# Calculated band gaps for crystals of space group Cm that contain selenium

We look at 16 crystals of space group Cm that contain selenium in this table. The band gaps were calculated with r2SCAN, using VASP. Before these calculations, the structures had been relaxed with PBEsol. Unlike the other columns, the mean atomic mass depends only on the formula.

| crystal | band gap (eV) | mean atomic mass (u) |
|---|---|---|
| MgZn2CdSe3S | 1.980 | 67 |
| Sb6Se5C5 | 0.000 | 74 |
| Zn4Te2SeS | 0.914 | 78 |
| TiSn3Te2Se2S4 | 0.000 | 79 |
| TiSn3Te3SeS4 | 0.000 | 83 |
| GaAgSe2 | 0.000 | 84 |
| Zr2Sn2Te3SeS4 | 0.000 | 84 |
| CuAgSnSe3 | 0.000 | 88 |
| Mg3Hg3Se4S2 | 0.842 | 88 |
| Ge2SnTe2Se | 0.292 | 100 |
| Cd4Te2SeS | 0.526 | 102 |
| ZrTa2PbSe8 | 0.246 | 108 |
| Ge2Bi2Te3Se2 | 0.244 | 123 |
| BiSb3Te4Se2 | 0.209 | 124 |
| Pt2Te3Se | 0.000 | 142 |
| Hg4Te2SeS | 1.138 | 146 |

In the series Zn4Te2SeS 0.914 eV, Cd4Te2SeS 0.526 eV, Hg4Te2SeS 1.138 eV, one element moves down its group. The band gap goes up at some steps and down at others. There is no clear link between the mean atomic mass and the band gap here.

The mean band gap is 0.675 eV for the 8 crystals that contain sulfur. It is 0.124 eV for all the others. Zn4Te2SeS and TiSn3Te2Se2S4 have nearly the same mean atomic mass, 78 u and 79 u. Their band gap differs clearly: 0.914 eV against 0.000 eV.